Using CP2K 2026.2 with PBEsol, the densities of states near the Fermi level of 10 crystals that contain rhenium were calculated, and they are listed in the following table. The crystal structures had been relaxed with r2SCAN before these calculations. The mean atomic mass was not calculated with the method above. It follows from the chemical formula.

```json
[
  {"crystal": "V3Re7", "structure": "P3m1", "mean atomic mass (u)": 146, "DOS within 0.2 eV of the Fermi level (states/eV per atom)": 1.246},
  {"crystal": "Cr3Re7", "structure": "P3m1", "mean atomic mass (u)": 146, "DOS within 0.2 eV of the Fermi level (states/eV per atom)": 1.114},
  {"crystal": "Ta3Re7", "structure": "P3m1", "mean atomic mass (u)": 185, "DOS within 0.2 eV of the Fermi level (states/eV per atom)": 0.898},
  {"crystal": "GaRe3", "structure": "Pm-3n", "mean atomic mass (u)": 157, "DOS within 0.2 eV of the Fermi level (states/eV per atom)": 0.751},
  {"crystal": "Re2SiGe", "structure": "P2_1", "mean atomic mass (u)": 118, "DOS within 0.2 eV of the Fermi level (states/eV per atom)": 0.684},
  {"crystal": "Re3B", "structure": "Cmcm", "mean atomic mass (u)": 142, "DOS within 0.2 eV of the Fermi level (states/eV per atom)": 0.564},
  {"crystal": "TaReW", "structure": "Amm2", "mean atomic mass (u)": 184, "DOS within 0.2 eV of the Fermi level (states/eV per atom)": 0.507},
  {"crystal": "Y2Re4SiGeC2", "structure": "Amm2", "mean atomic mass (u)": 105, "DOS within 0.2 eV of the Fermi level (states/eV per atom)": 0.483},
  {"crystal": "Ta2ReMoP4", "structure": "P3m1", "mean atomic mass (u)": 96, "DOS within 0.2 eV of the Fermi level (states/eV per atom)": 0.414},
  {"crystal": "CrReO6", "structure": "P4/mmm", "mean atomic mass (u)": 42, "DOS within 0.2 eV of the Fermi level (states/eV per atom)": 0.302}
]
```

Among these crystals, the density of states near the Fermi level is highest for V3Re7 (1.246 states/eV per atom) and lowest for CrReO6 (0.302 states/eV per atom). The mean atomic mass and the density of states near the Fermi level tend to rise together: a higher mean atomic mass usually goes with a higher density of states near the Fermi level. Compared with V3Re7, TaReW has a higher mean atomic mass (184 u against 146 u) but a lower density of states near the Fermi level (0.507 states/eV per atom against 1.246 states/eV per atom), which runs against the trend. Ta3Re7 and TaReW have nearly the same mean atomic mass (185 u and 184 u) but clearly different densities of states near the Fermi level (0.898 states/eV per atom and 0.507 states/eV per atom).